The table lists longitudinal speed of sound and elastic constant C33 for 9 crystals of space group R-3m that contain silver, calculated with SevenNet-0 in SevenNet 0.13.0.

```
crystal     longitudinal speed of sound (km/s)  C33 (GPa)
Al4NiAgRu2                                5.34     182.55
Al5Ag2                                    4.82     126.36
Cu3AgO2                                   3.78     147.33
ScAgF4                                    4.43      95.04
Al4NiAg3                                  4.86     215.14
Al4Ni3Ag                                  5.58     308.83
AlAg                                      4.22     181.88
AgHF2                                     3.11      59.91
Al4AgRhRu2                                5.48     240.36
```

The longitudinal speed of sound ranges from 3.11 km/s for AgHF2 to 5.58 km/s for Al4Ni3Ag. Where the longitudinal speed of sound is higher, the elastic constant C33 is usually higher too.

Compared with AlAg, Al5Ag2 has a higher longitudinal speed of sound (4.82 km/s against 4.22 km/s) but a lower elastic constant C33 (126.36 GPa against 181.88 GPa), contrary to the tendency. Averaged over the 6 entries that contain aluminium, the longitudinal speed of sound is 5.05 km/s, compared with 3.77 km/s for the rest.